Table of band gap and mean nearest-neighbour distance for crystals that contain germanium

Calculations with RPBE+D3 in VASP gave the band gap and mean nearest-neighbour distance of 10 crystals that contain germanium. The table shows the results.

| crystal | band gap (eV) | mean nearest-neighbour distance (Å) |
|---|---|---|
| GeS2 (Pa-3) | 0.00 | 2.4687 |
| Si2GeC (R3m) | 0.00 | 2.0463 |
| ZnGeN2 (P-6m2) | 0.00 | 1.8870 |
| ZnCdGeS4 (Imma) | 0.17 | 2.4381 |
| Zn2Cd2SiGeS8 (C2/m) | 0.24 | 2.3828 |
| GeS2 (P4_2/nmc) | 1.14 | 2.2655 |
| GeSnC14 (P-4m2) | 1.70 | 1.6748 |
| Si2GeSnO8 (P1) | 3.08 | 1.7136 |
| Si3GeO8 (Immm) | 3.54 | 1.7897 |
| SiGeO4 (C2) | 3.85 | 1.6980 |

GeS2 (Pa-3) has the largest mean nearest-neighbour distance in the table, 2.4687 Å. GeSnC14 has the smallest, 1.6748 Å. The mean nearest-neighbour distance tends to fall as the band gap rises. When the band gap is larger, the mean nearest-neighbour distance is mostly smaller. Zn2Cd2SiGeS8 and ZnGeN2 break the pattern. The band gap is 0.24 eV for Zn2Cd2SiGeS8 and 0.00 eV for ZnGeN2. The mean nearest-neighbour distance is 2.3828 Å for Zn2Cd2SiGeS8 and 1.8870 Å for ZnGeN2, so that of Zn2Cd2SiGeS8 is larger. This is not the only exception. For ZnCdGeS4 and Si2GeC, the band gap is 0.17 eV and 0.00 eV, so ZnCdGeS4 has the larger band gap. The mean nearest-neighbour distance is 2.4381 Å for ZnCdGeS4 and 2.0463 Å for Si2GeC, so the mean nearest-neighbour distance of ZnCdGeS4 is larger.